# Minimum direct gap and electron affinity across films that contain aluminium

Each row is one of 10 films that contain aluminium. The columns give minimum direct gap and electron affinity. Every value was calculated with LDA, using SIESTA. Structure relaxation used a different method: PBE.

| crystal | crystal structure | film | minimum direct gap (eV) | electron affinity (eV) |
|---|---|---|---|---|
| Li2AlGaO4(010) | C2/m | 5.8 Å | 3.09 | 3.519 |
| TaAlO4(110) | C2/m | 7.2 Å | 3.87 | 3.668 |
| Al2InSb3(11-20) | P3m1 | 9.0 Å | 1.19 | 4.003 |
| AlGa2SbAs2(010) | Cm | 8.4 Å | 1.10 | 4.089 |
| Al3GaSb3As(11-20) | R3m | 8.6 Å | 1.20 | 4.116 |
| Al3GaSb4(11-20) | R3m | 11.0 Å | 0.82 | 4.242 |
| GaAlN2(11-20) | R3m | 4.7 Å | 1.35 | 4.289 |
| Al2GaInN4(010) | Cm | 8.1 Å | 1.40 | 4.298 |
| Y2Al2SO5(11-20) | – | 11 Å, S at the surface | 3.11 | 4.352 |
| Al5AsP4(100) | I-4 | 4.4 Å | 0.96 | 4.617 |

For electron affinity, Al5AsP4(100) leads with 4.617 eV. Li2AlGaO4(010) comes last with 3.519 eV. In this set, the minimum direct gap does not follow the electron affinity in any clear way. Split the table by whether the crystals contain oxygen. The 3 that do average 3.846 eV in electron affinity. The rest average 4.236 eV.